Calculated ionisation energy and band gap, films that contain oxygen

We calculate ionisation energy and band gap for 8 films that contain oxygen with TPSS, running VASP, and list the results below. Before these calculations, another method, r2SCAN, relaxes the crystal structures.

<table>
<tr><th>crystal</th><th>crystal structure</th><th>film</th><th>ionisation energy (eV)</th><th>band gap (eV)</th></tr>
<tr><td>SiO2(0001)</td><td>P3_221</td><td>5.5 Å</td><td>8.301</td><td>3.84</td></tr>
<tr><td>GeO2(0001)</td><td>P3_221</td><td>9.5 Å</td><td>8.252</td><td>3.90</td></tr>
<tr><td>SiGeO4(100)</td><td>Cmmm</td><td>15.3 Å</td><td>8.011</td><td>3.14</td></tr>
<tr><td>BeO(001)</td><td>P4_2/mnm</td><td>10.8 Å</td><td>6.975</td><td>5.70</td></tr>
<tr><td>In2O3(0001)</td><td>R-3c</td><td>9.7 Å</td><td>6.261</td><td>1.53</td></tr>
<tr><td>Li5AlO4(010)</td><td>Pmmn</td><td>12.8 Å</td><td>4.768</td><td>3.42</td></tr>
<tr><td>NaSbO2(001)</td><td>C2/c</td><td>10.9 Å</td><td>4.725</td><td>1.79</td></tr>
<tr><td>RbO(100)</td><td>Immm</td><td>8.3 Å</td><td>1.865</td><td>1.04</td></tr>
</table>

The table shows the ionisation energy mostly following the band gap: larger band gap, higher ionisation energy. Not every pair follows the pattern. For BeO(001) and SiO2(0001), the band gaps are 5.70 eV and 3.84 eV, so BeO(001) has the larger band gap, yet the ionisation energies are 6.975 eV and 8.301 eV, and the ionisation energy of BeO(001) is the lower one. The ionisation energy is highest for SiO2(0001) (8.301 eV) and lowest for RbO(100) (1.865 eV).